**Table of elastic constant C44 and effective hole mass for crystals that contain oxygen**

This table collects our PBEsol results for the elastic constant C44 and effective hole mass of 11 crystals that contain oxygen. We run all calculations in VASP.

| crystal | C44 (GPa) | hole mass (mₑ) |
|---|---|---|
| Hf2SiGeO8 (I-4m2) | 98 | 2.67 |
| BaZnC2O6 (R-3m) | 12 | 1.72 |
| TaAgO3 (cubic perovskite) | 57 | 1.60 |
| GaInO3 (R3c) | 66 | 1.50 |
| Mg4ZnSnO6 (P-3m1) | 47 | 1.46 |
| Lu2Zr2O7 (Fd-3m) | 85 | 1.22 |
| Li3BrO (Pm-3m) | 47 | 1.03 |
| Sc4ZnCdO8 (F-43m) | 79 | 0.91 |
| LuGaO3 (cubic perovskite) | 94 | 0.77 |
| CaAlPO (P6_3mc) | 47 | 0.41 |
| Ti2SnPbO6 (Fm-3m) | 95 | 0.38 |

For these crystals, the elastic constant C44 tells us little about the effective hole mass: the two show no clear relation. Of all entries, Hf2SiGeO8 shows the largest effective hole mass (2.67 mₑ) and Ti2SnPbO6 the smallest effective hole mass (0.38 mₑ).